## Computed electron affinity and minimum direct gap, films with (11-20) faces

Calculations with PBE+D3(BJ) in GPAW gave the electron affinity and minimum direct gap shown below for 8 films with (11-20) faces. Structural relaxation was done separately, with PBEsol, prior to these calculations.

```
crystal	crystal structure	film	electron affinity (eV)	minimum direct gap (eV)
Ge3Sn(11-20)	R3m	8.3 Å, H-capped	3.51	0.972
NaBiS2(11-20)	R-3m	6.0 Å	3.97	0.519
GeSn(11-20)	wurtzite	8.6 Å, H-capped	3.53	1.153
GaAlAs2(11-20)	R3m	18.0 Å	4.22	1.137
AlGaSbP(11-20)	P3m1	6.1 Å	4.60	0.785
GaInAsN(11-20)	P3m1	7.5 Å	4.36	0.640
SnC(11-20)	wurtzite	8.9 Å, H-capped	2.23	2.345
SiGe2Sn(11-20)	R3m	4.1 Å, H-capped	2.88	2.103
```

Sorting by minimum direct gap shows a tendency: a larger minimum direct gap is usually paired with a smaller electron affinity. Compare AlGaSbP(11-20) and NaBiS2(11-20). The minimum direct gap is 0.785 eV for AlGaSbP(11-20) and 0.519 eV for NaBiS2(11-20), and the electron affinity is 4.60 eV for AlGaSbP(11-20) and 3.97 eV for NaBiS2(11-20). The crystal with the larger minimum direct gap thus has the larger electron affinity, against the tendency. The electron affinity ranges from 2.23 eV for SnC(11-20) to 4.60 eV for AlGaSbP(11-20).